For 10 crystals of three elements, I calculated the band gaps with PBE0@PBE in GPAW 26.7.0, and the results are in the table below. The crystal structures were relaxed with PBE before these calculations. The average atomic mass column needs no calculation beyond the formula itself.

| crystal | band gap (eV) | mean atomic mass (u) |
|---|---|---|
| AlInAs2 (R3m) | 1.67 | 72.9 |
| Cs2SnI6 (Fm-3m) | 1.70 | 127.3 |
| W2MoO9 (Cmmm) | 2.45 | 50.6 |
| Zn2TeS (P-4m2) | 2.46 | 72.6 |
| GeSnO4 (Pmn2_1) | 3.11 | 42.6 |
| GeSnO4 (P-42_1m) | 3.12 | 42.6 |
| Li7AgO4 (R-3m) | 4.15 | 18.4 |
| MgZnS2 (Pmc2_1) | 4.46 | 38.5 |
| LiNbO3 (R3m) | 5.37 | 29.6 |
| NbAsO5 (P4/nmm) | 5.97 | 35.4 |

On the whole, the band gap falls as the mean atomic mass rises in this table. NbAsO5 and Li7AgO4 go the other way. The mean atomic mass is 35.4 u for NbAsO5 and 18.4 u for Li7AgO4, so higher for NbAsO5, but the band gap of NbAsO5 is larger, 5.97 eV against 4.15 eV. Taking the 6 crystals that contain oxygen, the mean band gap is 4.03 eV, against 2.57 eV for the rest.